### Crystals of three elements: minimum direct gap and effective hole mass

We calculate the minimum direct gap and effective hole mass of 6 crystals of three elements with HSE06+D3(BJ) in the unnamed code and collect the values in the table below. All structures were relaxed with r2SCAN+D3(BJ) before these calculations. The formula alone fixes the mean atomic mass, so it is not a calculated result.

```
crystal  structure  minimum direct gap (eV)  mean atomic mass (u)  hole mass (mₑ)
GeBiTe3      P-31m                     0.82                 132.9             0.4
ZnH6C2      P2_1/c                     5.70                  10.6             1.7
ZrHfS4       P-3m1                     2.36                  66.3             0.8
TiGeTe6       C2/m                     0.75                 110.8             0.4
WMo3S8        Imm2                     2.01                  60.7             0.7
TeH8C13       P2/c                     2.98                  13.3             2.1
```

A larger effective hole mass tends to go with a larger minimum direct gap. TeH8C13 breaks the pattern relative to ZnH6C2. Its effective hole mass is larger (2.1 mₑ against 1.7 mₑ), and still its minimum direct gap is smaller (2.98 eV against 5.70 eV).